The following table holds volume per atom, density of states near the Fermi level and density of 10 crystals that contain germanium, as computed with PBEsol in Quantum ESPRESSO 7.5.

| crystal | volume per atom (Å³) | DOS within 0.2 eV of the Fermi level (states/eV per atom) | density (g/cm³) |
|---|---|---|---|
| Ge2SnPb (Pmn2_1) | 30.1 | 0.1 | 6.49 |
| Ru5Si4Ge (R-3m) | 12.6 | 0.1 | 9.13 |
| NiPtSiGe (Pmc2_1) | 14.0 | 0.3 | 10.52 |
| La2MgGe2 (P4/mbm) | 25.2 | 0.4 | 5.90 |
| TiWSi2Ge2 (F222) | 14.3 | 0.4 | 8.37 |
| GeSn5 (F222) | 25.5 | 0.4 | 7.23 |
| CoGe2 (rutile) | 16.3 | 0.5 | 6.95 |
| CoNi3SiGe (P3m1) | 10.9 | 0.6 | 8.52 |
| NbNiSi2Ge2 (C2) | 14.6 | 0.7 | 6.71 |
| V6GeSn (P-6m2) | 14.1 | 1.2 | 7.30 |

The density spans from 5.90 g/cm³ for La2MgGe2 to 10.52 g/cm³ for NiPtSiGe. The density and the volume per atom tend to move in opposite directions: a higher density usually comes with a smaller volume per atom. Not every pair follows the pattern. For NiPtSiGe and CoNi3SiGe, the densities are 10.52 g/cm³ and 8.52 g/cm³, so NiPtSiGe has the higher density, yet the volumes per atom are 14.0 Å³ and 10.9 Å³, and the volume per atom of NiPtSiGe is the larger one. The comparison of NiPtSiGe and CoNi3SiGe follows from the atomic masses. The atoms of NiPtSiGe average 88.6 u, those of CoNi3SiGe only 56.0 u. With density given by mean atomic mass over volume per atom, NiPtSiGe ends up denser even though its volume per atom is larger. GeSn5 and V6GeSn have nearly the same density (7.23 g/cm³ and 7.30 g/cm³), but their volume per atom differs clearly: 25.5 Å³ against 14.1 Å³. For the 5 entries that contain silicon, the mean density comes to 8.65 g/cm³. The other entries give 6.77 g/cm³.